## Volume per atom, density of states near the Fermi level and density of crystals that contain indium from calculation

Using LDA in SIESTA, we calculated the volume per atom, density of states near the Fermi level and density of 14 crystals that contain indium, which the table below summarizes. No calculation enters the mean atomic mass, which is fixed by the chemical formula.

```
crystal     structure  volume per atom (Å³)  DOS within 0.2 eV of the Fermi level (states/eV per atom)  density (g/cm³)  mean atomic mass (u)
Ti2In        P6_3/mmc                 17.45                                                       1.31            6.677                    70
InS         rock salt                 21.37                                                       0.47            5.707                    73
Zr2InB       P6_3/mmc                 18.76                                                       0.73            6.816                    77
InAuO2           R-3m                 14.35                                                       0.15            9.949                    86
InAs        rock salt                 22.43                                                       0.56            7.024                    95
Nb3In          P4/mmm                 18.01                                                       0.62            9.073                    98
InAg3      Cu3Au type                 17.35                                                       0.28           10.488                   110
InAg5SnSb        Pmm2                 18.92                                                       0.30            9.816                   112
InSb        rock salt                 27.00                                                       0.61            7.274                   118
In2CuBi2         I4mm                 23.91                                                       0.49            9.878                   142
InAuSn         I4/mmm                 22.15                                                       0.42           10.760                   144
ZrInAu2       Heusler                 18.49                                                       0.33           13.467                   150
InBi        rock salt                 29.27                                                       0.62            9.186                   162
InAu3Sb          P2/m                 21.17                                                       0.36           12.982                   165
```

Where the density of states near the Fermi level is higher, the density is usually lower. The trend does not hold for Nb3In and InS. Although the density of states near the Fermi level of Nb3In is higher (0.62 states/eV per atom compared with 0.47 states/eV per atom), its density is higher, at 9.073 g/cm³ against 5.707 g/cm³.

The mean density of states near the Fermi level is 0.32 states/eV per atom among the 4 crystals that contain gold and 0.60 states/eV per atom among the rest. The highest density of states near the Fermi level in the set belongs to Ti2In, at 1.31 states/eV per atom, while InAuO2 has the lowest density of states near the Fermi level, at 0.15 states/eV per atom. In the series InAs 0.56 states/eV per atom, InSb 0.61 states/eV per atom, InBi 0.62 states/eV per atom, the density of states near the Fermi level rises at each step down the group.